The table gives the minimum direct gap and mean nearest-neighbour distance of 13 sheets that contain tellurium, all of which I computed at the r2SCAN level using VASP.

```
crystal      minimum direct gap (eV)  mean nearest-neighbour distance (Å)
CdBi2Te4                       1.363                               3.0492
ThTe2I2                        1.770                               3.0068
ScBiTeSe2                      1.950                               2.8433
InTe                           1.918                               2.8235
Sc2GeTe2Se2                    0.706                               2.7369
GeSn3TeSe2S                    1.505                               2.6395
TiTeSe                         0.950                               2.6236
HfPtTe2Se2                     0.808                               2.6080
Mo3TeSe5                       1.452                               2.5512
Ga6Te3SeS2                     1.925                               2.4495
Ge3TeSeS4                      0.810                               2.4435
Al3TeSeS                       2.146                               2.4205
WTeO6                          0.206                               1.8365
```

At the upper end of the minimum direct gap values lies Al3TeSeS with 2.146 eV. At the lower end lies WTeO6 with 0.206 eV. I find no clear relation between the minimum direct gap and the mean nearest-neighbour distance in this set.